Using the unnamed code with PBE, we computed the mean nearest-neighbour distance and density of 8 crystals of four elements. The table summarizes the results.

| crystal | structure | mean nearest-neighbour distance (Å) | density (g/cm³) |
|---|---|---|---|
| Sr6SeCN2 | P4/mmm | 2.72 | 4.2 |
| GaAgAsCl | I2_12_12_1 | 2.46 | 4.5 |
| AlIn3P3N | Amm2 | 2.30 | 4.5 |
| YAl2InN4 | Cmmm | 2.24 | 5.6 |
| ZrSnPb2O6 | P4mm | 2.16 | 8.2 |
| Sr2NiTeO6 | P4/mcc | 2.11 | 5.9 |
| LuScAl2O6 | P-3m1 | 1.94 | 5.5 |
| SiGe4SnN8 | R3m | 1.92 | 6.2 |

On the whole, entries whose density is higher show a smaller mean nearest-neighbour distance. ZrSnPb2O6 runs against this trend: its density is higher than that of LuScAl2O6 (8.2 g/cm³ against 5.5 g/cm³), yet its mean nearest-neighbour distance, at 2.16 Å, is larger than the 1.94 Å of LuScAl2O6. Of all entries, Sr6SeCN2 has the largest mean nearest-neighbour distance, at 2.72 Å, and SiGe4SnN8 the smallest, at 1.92 Å.

Not all of these crystals are necessarily possible to make, since some exist only on paper, and calculations of this kind cannot decide this.